18 point defects in crystals that contain molybdenum. Columns: density of states near the Fermi level and defect formation energy. Values calculated with PBE, run in CP2K.

| crystal | crystal structure | defect | DOS within 0.4 eV of the Fermi level (states/eV per atom) | defect formation energy (eV) |
|---|---|---|---|---|
| MoN | P6_3mc | N interstitial, cell of 33 atoms | 0.42 | 7.1 |
| WMoSi3Ge | P2_1/m | Si-on-W antisite, cell of 24 atoms | 0.33 | 4.3 |
| W2MoSi5Ge | Cm | Si-on-W antisite (next to 1 Ge and 9 Si), cell of 27 atoms | 0.26 | 4.2 |
| TaMo3N4 | P-3m1 | C interstitial, cell of 33 atoms | 0.37 | 3.9 |
| MoSi2 | Fmmm | Si-on-Mo antisite, +0.75% biaxial strain in the (110) plane, cell of 27 atoms | 0.26 | 3.9 |
| RuMoP | P-62m | P vacancy (9-fold site), cell of 26 atoms | 0.77 | 3.5 |
| NbW2Mo2 | I4mm | W vacancy (14-fold site), cell of 24 atoms | 0.63 | 3.3 |
| TiMo3N4 | P-6m2 | N vacancy (next to 3 Mo and 3 Ti), cell of 31 atoms | 0.47 | 2.8 |
| W2MoSi6 | Fmmm | Si vacancy (next to 1 Mo, 5 Si and 4 W), cell of 26 atoms | 0.35 | 2.7 |
| MoSiC2 | P-4m2 | C-on-Si antisite, +1% biaxial strain in the (001) plane, cell of 32 atoms | 0.48 | 2.4 |
| ZrHfMo4 | F-43m | Mo-on-Hf antisite, cell of 24 atoms | 0.67 | 1.7 |
| WMoN2 | P3m1 | N vacancy (site 4 of 4), cell of 31 atoms | 0.41 | 1.6 |
| Al10WMo | P312 | W-on-Al antisite (site 3 of 5), cell of 36 atoms | 0.26 | 1.2 |
| Ta5MoN6 | P-31m | Mo-on-Ta antisite (site 2 of 3), cell of 36 atoms | 0.34 | 1.1 |
| MoC | WC type | H interstitial, cell of 37 atoms | 0.20 | 0.6 |
| Al5Mo | R-3c | Mo-on-Al antisite (next to 10 Al and 2 Mo), cell of 48 atoms | 0.30 | 0.5 |
| TiTaMo4 | Amm2 | Mo-on-Ta antisite, cell of 36 atoms | 0.69 | 0.0 |
| Ti3MoN2 | Imm2 | B interstitial, −3% biaxial strain in the (001) plane, cell of 31 atoms | 0.60 | -0.5 |

The highest defect formation energy belongs to the N interstitial in MoN (7.1 eV) and the lowest to the B interstitial in Ti3MoN2 (-0.5 eV). The table gives no clear link between defect formation energy and density of states near the Fermi level. The defects considered carry no charge, and their energies assume atoms exchanged with the pure elements.